Table 1 gives calculated values of distance to the site's neighbours, change in volume per atom and maximum gap near the Fermi level for 13 oxygen-doped crystals that contain nitrogen. The calculations used PBE and were run in the unnamed plane-wave code.

| crystal | crystal structure | defect | mean distance to neighbours (Å) | change in volume (%) | max. gap near the Fermi level (eV) |
|---|---|---|---|---|---|
| Sr6AlGaN6 | P-6 | O-doped, cell of 28 atoms | 1.96 | 0.5 | 0.366 |
| ScN | P6_3/mmc | O-doped, cell of 32 atoms | 2.23 | −0.3 | 0.644 |
| Y2Sc2InN5 | C2/m | O-doped, cell of 30 atoms | 2.43 | −0.2 | 0.838 |
| ScAlGa2In2N6 | Cm | O-doped, cell of 36 atoms | 2.17 | 0.7 | 1.073 |
| Sc5In2N7 | C2/m | O-doped, cell of 28 atoms | 2.31 | −0.2 | 1.107 |
| Sc2GaInN4 | P3m1 | O-doped, cell of 32 atoms | 2.20 | 0.7 | 1.236 |
| Sc4In3N7 | C2/m | O-doped, cell of 28 atoms | 2.35 | 0.1 | 1.454 |
| NaGe2N3 | Cmc2_1 | O-doped, cell of 36 atoms | 1.90 | 1.7 | 1.933 |
| Sc3AlGa2N6 | Cm | O-doped, cell of 36 atoms | 2.12 | −0.7 | 2.079 |
| Si3Ge3N8 | P-6 | O-doped, cell of 42 atoms | 1.90 | 1.4 | 2.093 |
| Si5GeN8 | Pm | O-doped, cell of 28 atoms | 1.87 | 2.0 | 2.413 |
| Si3N4 | P31c | O-doped, cell of 28 atoms | 1.92 | 1.4 | 2.567 |
| MgZnSi2N4 | P2_1 | O-doped, cell of 32 atoms | 1.73 | 1.7 | 2.878 |

In most cases, a larger distance to the site's neighbours goes with a smaller change in volume per atom. O-doped Sc4In3N7 runs against this tendency when compared with O-doped Sc3AlGa2N6. Its distance to the site's neighbours is larger, with 2.35 Å as opposed to 2.12 Å. Its change in volume per atom, however, is larger, with 0.1 % as opposed to −0.7 %. Averaged over the 7 crystals that contain scandium, the change in volume per atom is 0.0 %. For the rest of the table the mean is 1.4 %.